### Calculated formation energies of crystals of space group P6_3mc

Calculations with PBE in GPAW gave the formation energies of the 12 crystals of space group P6_3mc shown below. The mean atomic mass is not a computed result. It follows from the chemical formula.

| crystal | formation energy (eV/atom) | mean atomic mass (u) |
|---|---|---|
| VAlO4 | -2.583 | 24 |
| AlSbO4 | -1.810 | 35 |
| Mg2HgS3 | -1.009 | 58 |
| CaMnS3 | -0.982 | 38 |
| CaGa2GeTe | -0.464 | 76 |
| HfTaC2 | -0.298 | 96 |
| TaGaGe2 | 0.333 | 99 |
| AgSnN | 0.449 | 80 |
| NbInC2 | 0.486 | 58 |
| TaSbC2 | 0.610 | 82 |
| NbSbC2 | 0.643 | 60 |
| AgPbN | 0.766 | 110 |

The highest formation energy in the table belongs to AgPbN (0.766 eV/atom), the lowest to VAlO4 (-2.583 eV/atom). Where the mean atomic mass is higher, the formation energy is mostly higher too.

An exception is HfTaC2. With a higher mean atomic mass than NbSbC2 (96 u and 60 u), it has the lower formation energy (-0.298 eV/atom and 0.643 eV/atom). Crystals that contain carbon, 4 in number, show a mean formation energy of 0.360 eV/atom, while the others show -0.662 eV/atom.